Computed Fermi velocity, volume per atom, degree of spin polarisation near the Fermi level and density of states near the Fermi level for crystals that contain tellurium

The table below lists the Fermi velocity, volume per atom, degree of spin polarisation near the Fermi level and density of states near the Fermi level of 12 crystals that contain tellurium, calculated with PBE in VASP 6.6.1.

```
crystal,structure,mean Fermi velocity (×10⁵ m/s),volume per atom (Å³),degree of spin polarisation (%),DOS within 0.2 eV of the Fermi level (states/eV per atom)
CrGeTe2,P-3m1,4.91,25.5,86.46,0.36
Mn2TeSe,P4/mmm,4.51,21.9,15.28,0.56
MnNiTe2,P-3m1,4.51,20.4,28.37,0.53
MnCrTe2,P-3m1,3.62,22.6,10.68,0.62
CrNiTe2,R3m,3.56,26.1,50.15,0.79
MnZnTeSe,P3m1,3.52,22.0,4.93,0.36
CrCdTe2,R3m,3.32,33.2,100.00,0.53
MnCdTeSe,P3m1,2.99,24.4,1.13,0.28
MnCoTeSe,P3m1,2.86,18.7,38.12,0.90
TbTe,rock salt,0.98,30.9,87.37,3.13
NdTe,rock salt,0.97,33.5,89.17,2.53
TbTe,WC type,0.71,31.3,66.31,3.30
```

The highest degree of spin polarisation near the Fermi level in the table belongs to CrCdTe2 (100.00 %), the lowest to MnCdTeSe (1.13 %). Compare the volume per atom and degree of spin polarisation near the Fermi level columns: a larger volume per atom tends to go with a higher degree of spin polarisation near the Fermi level. An exception is MnCdTeSe: its volume per atom is larger than that of MnCoTeSe (24.4 Å³ against 18.7 Å³), yet its degree of spin polarisation near the Fermi level is lower (1.13 % against 38.12 %). Averaged over the 6 crystals that contain manganese, the degree of spin polarisation near the Fermi level is 16.42 %. The remaining crystals average 79.91 %. As a rule, PBE gives slightly larger volumes than measured, and so slightly lower densities.